**Comparing crystals with the half-Heusler structure by maximum atomic spin moment, formation energy and lattice parameter a**

Here the calculated maximum atomic spin moment, formation energy and lattice parameter a are shown for 6 crystals with the half-Heusler structure. The values come from LDA calculations carried out in VASP 6.6.1.

```
crystal  max. spin moment of an atom (μB)  formation energy (eV/atom)  a (Å)
CoNiSi                              0.499                       -0.12  5.237
VNiSi                               0.612                       -0.37  5.378
DyNiSb                              4.719                       -0.90  6.209
ErNiSb                              2.563                       -0.85  6.197
NiMoSi                              0.629                       -0.01  5.503
TbNiSb                              5.783                       -0.93  6.218
```

Looking at the lattice parameter a column, TbNiSb comes out on top with 6.218 Å and CoNiSi at the bottom with 5.237 Å. Without exception, each crystal holds the same place in the order by maximum atomic spin moment as in the order by lattice parameter a.